Films with (110) faces: computed surface energy, mean nearest-neighbour distance, electron affinity and minimum direct gap

Using CP2K with LDA, the surface energy, mean nearest-neighbour distance, electron affinity and minimum direct gap were calculated for 8 films with (110) faces, and the table below gives the values.

| crystal | crystal structure | film | surface energy (J/m²) | mean nearest-neighbour distance (Å) | electron affinity (eV) | minimum direct gap (eV) |
|---|---|---|---|---|---|---|
| LaSO(110) | Cmce | 5.4 Å | 1.2 | 2.1471 | 2.1 | 1.940 |
| AlSb(110) | zinc blende | 4.4 Å | 0.6 | 2.5850 | 3.9 | 1.594 |
| InAs(110) | zinc blende | 4.3 Å | 0.5 | 2.5703 | 3.7 | 1.585 |
| BP(110) | zinc blende | 19.2 Å | 2.4 | 1.9274 | 5.3 | 1.358 |
| ZnO(110) | zinc blende | 9.7 Å | 1.2 | 1.9062 | 5.1 | 1.160 |
| GaP(110) | zinc blende | 5.8 Å | 1.1 | 2.3222 | 5.3 | 0.735 |
| ZrNiSn(110) | half-Heusler | 4.3 Å | 2.0 | 2.4279 | 4.1 | 0.353 |
| InBi(110) | zinc blende | 9.5 Å | 0.4 | 2.8650 | 4.1 | 0.294 |

Where the surface energy is higher, the mean nearest-neighbour distance is mostly smaller. An exception to the tendency is found in ZrNiSn(110) and LaSO(110), where the surface energy is higher for ZrNiSn(110) (2.0 J/m² versus 1.2 J/m²) while the mean nearest-neighbour distance of ZrNiSn(110) is larger (2.4279 Å versus 2.1471 Å). Of all the entries, InBi(110) reaches the largest mean nearest-neighbour distance and ZnO(110) the smallest mean nearest-neighbour distance, at 2.8650 Å and 1.9062 Å respectively.